The table covers 11 crystals that contain osmium. For each one it lists the formation energy and volume per atom, as calculated in CP2K with PBE.

```
crystal,formation energy (eV/atom),volume per atom (Å³)
ZrOs (CsCl type),-0.505,17.773
RuOsAs4 (P2/m),-0.244,17.450
RuOs3GeSn3 (P1),0.438,17.437
LuScOs4 (P6_3mc),-0.353,17.029
CaOsSO2 (P4/mmm),-1.255,15.604
CaOsO3 (I4/mcm),-1.694,11.924
SrCaOsH6 (F-43m),-0.577,11.549
LiMgOs2O6 (R32),-1.446,10.373
LiOsO3 (R-3c),-1.386,9.995
OsB2 (Pmmn),-0.208,9.189
OsB2 (P6_3/mmc),-0.204,9.075
```

If we sort the table by volume per atom, ZrOs comes out on top with 17.773 Å³ and OsB2 (P6_3/mmc) at the bottom with 9.075 Å³. In this table there is no clear relation between formation energy and volume per atom.

Keep in mind that PBE tends to give slightly larger volumes than measured, which makes the densities slightly too low.